Using the unnamed code, r2SCAN+D3(BJ) calculations were carried out for 8 films with (100) faces. The table holds their calculated electron affinity, ionisation energy and minimum direct gap. Before these calculations, the structures were relaxed with PBEsol.

```
crystal             crystal structure                     film  electron affinity (eV)  ionisation energy (eV)  minimum direct gap (eV)
Sr2ZrTiO6(100)                   I4/m                    5.6 Å                    1.58                    5.65                     4.08
MgZn2Te3(100)                       –  11 Å, Te at the surface                    3.27                    5.62                     2.54
Mg5Zn10Te9Se6(100)                  –  11 Å, Se at the surface                    3.58                    5.70                     2.12
Mg5Zn10Te9S6(100)                   –   11 Å, S at the surface                    3.73                    5.63                     1.89
Zn5Se2S3(100)                      C2                   17.3 Å                    4.15                    5.95                     1.81
AlIn4As3P2(100)                 I-4m2                    8.4 Å                    3.89                    5.31                     1.52
AlIn2Sb2As(100)                  Imm2                    6.6 Å                    4.58                    4.92                     0.79
Mg2SiSnN4(100)                    I-4                   11.8 Å                    5.15                    5.37                     0.25
```

The largest minimum direct gap in the table belonged to Sr2ZrTiO6(100) (4.08 eV), the smallest to Mg2SiSnN4(100) (0.25 eV). Where the minimum direct gap was larger, the electron affinity was usually smaller. Zn5Se2S3(100) and AlIn4As3P2(100) went against this tendency. Zn5Se2S3(100) had the larger minimum direct gap (1.81 eV against 1.52 eV), yet its electron affinity (4.15 eV) was larger than that of AlIn4As3P2(100) (3.89 eV).